For 8 crystals of space group P3m1 that contain phosphorus, band gaps as calculated with PBE0@PBE using GPAW. Prior structure relaxation: PBEsol. Mean atomic mass follows from the formula, not from the calculations.

```json
[
  {"crystal": "AlTlAsP", "band gap (eV)": 1.3, "mean atomic mass (u)": 84.3},
  {"crystal": "InBSbP", "band gap (eV)": 1.4, "mean atomic mass (u)": 69.6},
  {"crystal": "GaInAsP", "band gap (eV)": 1.7, "mean atomic mass (u)": 72.6},
  {"crystal": "Mg3SbP", "band gap (eV)": 1.8, "mean atomic mass (u)": 45.1},
  {"crystal": "GaIn2P3", "band gap (eV)": 2.0, "mean atomic mass (u)": 65.4},
  {"crystal": "Al4Ga4AsP7", "band gap (eV)": 2.5, "mean atomic mass (u)": 42.4},
  {"crystal": "AlInAsP", "band gap (eV)": 2.6, "mean atomic mass (u)": 61.9},
  {"crystal": "Al2GaP3", "band gap (eV)": 2.9, "mean atomic mass (u)": 36.1}
]
```

Al2GaP3 tops the table in band gap with 2.9 eV, and AlTlAsP comes last with 1.3 eV. Crystals with a higher mean atomic mass mostly have a smaller band gap. For GaInAsP the mean atomic mass is higher than for InBSbP (72.6 u, 69.6 u), but the band gap is larger (1.7 eV, 1.4 eV). Mean band gap: 2.3 eV for the 4 crystals that contain aluminium, 1.7 eV for the rest.